Crystals of space group Pmn2_1 that contain nitrogen: band gap and lattice parameter b

The table below lists the band gap and lattice parameter b of 11 crystals of space group Pmn2_1 that contain nitrogen, all calculated with r2SCAN in the unnamed plane-wave code.

```
crystal,band gap (eV),b (Å)
GaAlN2,3.5,5.4452
InAlN2,1.5,5.8580
Al2PN,0.7,6.1774
B2PN,0.6,5.0662
W3MoN4,0.0,5.7078
Ga2PN,0.0,6.1579
ZrTiN,0.0,5.1950
HfTiN,0.0,5.2128
TiWN,0.0,5.2328
In2PN,0.0,6.7729
Hf3MoN4,0.0,6.0665
```

- The band gap does not follow the lattice parameter b in any evident way here.
- Among the crystals in the table, In2PN has the largest lattice parameter b, at 6.7729 Å, and B2PN the smallest, at 5.0662 Å.
- Grouping the table shows a difference in lattice parameter b: a mean of 5.2135 Å for the 3 crystals that contain titanium, and 5.9065 Å for the rest.